## Crystals that contain silicon: band gaps

The band gaps of 14 crystals that contain silicon are shown below. They were computed with VASP 6.6.1 at the HSEsol level. The geometries come from an earlier relaxation with PBEsol. The column for mean atomic mass is taken from the formula of each crystal. It is not a calculated result.

| crystal | structure | band gap (eV) | mean atomic mass (u) |
|---|---|---|---|
| HfPtSi | Pnma | 0.0 | 133.9 |
| Si2Ge3Sn3 | Cm | 0.2 | 78.8 |
| Si3GeSn2 | I-4m2 | 0.8 | 65.7 |
| Hf3Si3N8 | P-6 | 3.4 | 52.3 |
| ZnSiAsP | P3m1 | 0.3 | 49.8 |
| SiSn3O8 | Pmm2 | 3.0 | 42.7 |
| HfSi3C4 | P3m1 | 1.6 | 38.8 |
| CrSi2 | P6_222 | 1.4 | 36.1 |
| Si7Ge | P-43m | 0.9 | 33.7 |
| Si5GeSnC5 | Cm | 0.4 | 32.7 |
| SiGeO4 | F-43m | 6.2 | 27.5 |
| ZrSi3O8 | Cmmm | 4.7 | 25.3 |
| TiSiC2 | R3m | 2.0 | 25.0 |
| SiO2 | C222_1 | 7.4 | 20.0 |

The band gap and the mean atomic mass tend to move in opposite directions. A larger band gap usually goes with a lower mean atomic mass. Compare Hf3Si3N8 and Si5GeSnC5. The band gap is 3.4 eV for Hf3Si3N8 and 0.4 eV for Si5GeSnC5. The mean atomic mass is 52.3 u for Hf3Si3N8 and 32.7 u for Si5GeSnC5. So Hf3Si3N8 has the larger band gap but the higher mean atomic mass. Averaged over the 4 crystals that contain oxygen, the band gap is 5.3 eV. Averaged over the others, it is 1.1 eV. SiO2 has the largest band gap in the table (7.4 eV). The smallest belongs to HfPtSi (0.0 eV).